The table below lists the elastic constant C44, shear modulus and longitudinal speed of sound of 14 crystals that contain zinc, which I calculated with r2SCAN in the unnamed plane-wave code.

```
crystal         structure  C44 (GPa)  shear modulus (GPa)  longitudinal speed of sound (km/s)
BaHfZn2            P4/mmm       31.7                31.25                                3.52
NbZn3          Cu3Au type       98.6                80.60                                5.49
ZnCu2GeS4           I-42m       51.4                37.10                                5.49
ZnCd2Se2S           I-4m2       27.8                19.74                                4.04
LiZnP        half-Heusler       61.4                57.27                                6.29
NaZnGe             P4/nmm       24.1                20.64                                3.85
Sc2ZnO4            spinel       95.2                80.06                                7.87
Mg3ZnSe4            P-43m       28.2                19.75                                4.62
ZnAlSeN               R3m       42.3                57.65                                6.21
Sc2Zn4FeGe2        I4/mmm       58.5                51.30                                5.16
La2MnZnO6             R-3       66.0                66.40                                6.16
Zn3Te2Se             P3m1       23.1                26.33                                4.01
ZrZn2         cubic Laves       58.9                58.83                                5.08
Zn5CdTe5S            P3m1       18.3                21.80                                3.80
```

The elastic constant C44 ranges from 18.3 GPa for Zn5CdTe5S to 98.6 GPa for NbZn3. Sorting by elastic constant C44 roughly sorts by shear modulus too, since higher elastic constants C44 tend to come with higher shear moduli.

I note ZnCd2Se2S against Zn5CdTe5S as an exception: the elastic constant C44 is 27.8 GPa vs. 18.3 GPa, so the elastic constant C44 of ZnCd2Se2S is higher, while its shear modulus, 19.74 GPa, is lower than the 21.80 GPa I get for Zn5CdTe5S. I see the same break in the pattern for Mg3ZnSe4 compared with Zn3Te2Se. Mg3ZnSe4 has a higher elastic constant C44, 28.2 GPa to 23.1 GPa, while its shear modulus (19.75 GPa) is lower than that of Zn3Te2Se (26.33 GPa). I split the table: the 4 crystals that contain selenium average 30.4 GPa in elastic constant C44, the remaining ones 56.4 GPa.